Computed minimum direct gap, mean nearest-neighbour distance and ionisation energy for films that contain caesium

What follows is a set of 16 films that contain caesium, with the minimum direct gap, mean nearest-neighbour distance and ionisation energy of each worked out by calculation with PBE in GPAW.

\begin{tabular}{lrrrrr}
\hline
crystal & crystal structure & film & minimum direct gap (eV) & mean nearest-neighbour distance (Å) & ionisation energy (eV) \\
\hline
Cs2PbCl6(110) & Fm-3m & 11.5 Å & 1.47 & 2.81 & 7.25 \\
CsAg2Cl3(001) & – & 11 Å, Ag at the surface & 1.40 & 2.92 & 6.99 \\
CsMgCl3(11-20) & P6\_3/mmc & 7.4 Å & 4.75 & 2.69 & 6.78 \\
CsAlBr4(001) & Pnma & 5.1 Å & 4.46 & 2.58 & 6.75 \\
Cs2TeCl6(111) & Fm-3m & 12.5 Å & 2.91 & 2.82 & 6.15 \\
CsGeBr2Cl(010) & Cm & 8.0 Å & 3.02 & 2.70 & 6.00 \\
Cs2CdCl4(100) & I4/mmm & 13.4 Å & 3.25 & 2.88 & 5.99 \\
CsCl(001) & – & 11 Å, Cs at the surface & 4.62 & 3.51 & 5.77 \\
Cs2SnI6(111) & Fm-3m & 13.9 Å & 0.49 & 3.18 & 5.72 \\
Cs2RbNaI4(11-20) & – & 11 Å, Na at the surface & 3.36 & 3.40 & 5.39 \\
Cs2RbTlI4(11-20) & – & 11 Å, Tl at the surface & 3.48 & 3.57 & 5.34 \\
Cs2RbKI4(11-20) & – & 11 Å, K at the surface & 3.43 & 3.61 & 5.28 \\
CsTlBrCl(110) & P4mm & 3.4 Å & 3.20 & 3.13 & 5.21 \\
CsK2I3(110) & – & 10 Å, K at the surface & 2.87 & 3.82 & 5.20 \\
CsNaF2(11-20) & R-3m & 5.7 Å & 4.02 & 2.47 & 5.08 \\
CsNa2BO3(100) & Pmmn & 8.8 Å & 1.77 & 1.91 & 3.97 \\
\hline
\end{tabular}

In this table, the mean nearest-neighbour distance does not rise or fall in any consistent way with the ionisation energy. CsK2I3(110) has the largest mean nearest-neighbour distance in the table, 3.82 Å, and CsNa2BO3(100) the smallest mean nearest-neighbour distance, 1.91 Å.